This table holds elastic constant C33 and Young's modulus of 18 crystals that contain copper. None of it is measured. I calculated everything with PET-OMat-S in UPET 0.3.1.

| crystal | C33 (GPa) | Young's modulus (GPa) |
|---|---|---|
| Cu2BiSb (P-6m2) | 97.68 | 58.49 |
| GaCuSeS (P3m1) | 119.95 | 54.72 |
| MgCu4O5 (I-4m2) | 128.11 | 58.64 |
| CuAuSn2 (P3m1) | 128.12 | 64.02 |
| CuAg2Rh (P4/mmm) | 143.24 | 110.53 |
| Al5NiCu (R3m) | 155.46 | 79.04 |
| CuSi2 (I4/mcm) | 164.87 | 51.36 |
| GaCu6Pt (P4/mmm) | 170.14 | 118.38 |
| Al2GaCu2 (P3m1) | 176.67 | 78.83 |
| Cu4Ag3Pt (R3m) | 192.06 | 104.99 |
| MgTiCu2O4 (P-6m2) | 208.77 | 60.13 |
| VCu3 (P4/mmm) | 212.99 | 129.40 |
| Fe2Co3Cu3 (P-4m2) | 214.00 | 181.81 |
| AlCu (NiAs type) | 232.70 | 99.98 |
| Al2Cu2Pt (R3m) | 250.32 | 119.94 |
| Al6CoNiCu2 (P3m1) | 268.36 | 189.96 |
| FeNi3CuPt3 (P-4m2) | 268.66 | 201.15 |
| CoCuPt2 (R3m) | 296.82 | 213.45 |

A higher elastic constant C33 tends to go with a higher Young's modulus, though not in every case. Compare MgTiCu2O4 and CuAg2Rh. The elastic constant C33 of MgTiCu2O4 is higher (208.77 GPa against 143.24 GPa), but its Young's modulus, 60.13 GPa, is lower than that of CuAg2Rh, 110.53 GPa.